For 17 crystals that contain lithium, the maximum atomic spin moment, band gap and mean nearest-neighbour distance were calculated with PBE in the unnamed plane-wave code. The results are given in the following table.

| crystal | structure | max. spin moment of an atom (μB) | band gap (eV) | mean nearest-neighbour distance (Å) |
|---|---|---|---|---|
| Na4Li2MnCl8 | I4/mmm | 4.374 | 2.465 | 2.669 |
| LiHf2FeO6 | R3 | 3.785 | 1.046 | 2.028 |
| Li2MgMn3O8 | R-3m | 2.466 | 0.977 | 1.928 |
| Li4Nb3Mn3Te2O16 | Cm | 3.978 | 0.542 | 1.957 |
| Li4MnFe3As4O16 | Pm | 4.110 | 0.167 | 1.829 |
| Li2CrO3 | Cc | 1.681 | 0.000 | 1.954 |
| Li2VO3 | Cc | 0.813 | 0.000 | 1.966 |
| Li2Mn3NiO8 | R-3m | 2.452 | 0.000 | 1.929 |
| BaLiTiH6 | F-43m | 0.546 | 0.000 | 2.006 |
| Li2VCoP2 | P-4m2 | 0.653 | 0.000 | 2.420 |
| CaLiTiH6 | F-43m | 0.494 | 0.000 | 1.935 |
| LiLaVO4 | P4/nmm | 0.548 | 0.000 | 2.025 |
| LiErSe2 | R-3m | 2.751 | 0.000 | 2.842 |
| LiTiPbH6 | P4/nmm | 0.454 | 0.000 | 1.899 |
| LiCo2O4 | P2/m | 0.442 | 0.000 | 1.924 |
| CsLiCoF4 | P4/mmm | 2.434 | 0.000 | 2.192 |
| Li2VF6 | P-31m | 0.792 | 0.000 | 1.912 |

The data indicate that maximum atomic spin moment and band gap tend to increase together. A larger maximum atomic spin moment is mostly accompanied by a larger band gap. One exception is Li4MnFe3As4O16, compared with LiHf2FeO6. Although the maximum atomic spin moment of Li4MnFe3As4O16 is larger (4.110 μB against 3.785 μB), its band gap (0.167 eV) is smaller than that of LiHf2FeO6 (1.046 eV). Separating the 5 crystals that contain manganese from the rest gives mean maximum atomic spin moments of 3.476 μB and 1.283 μB, respectively.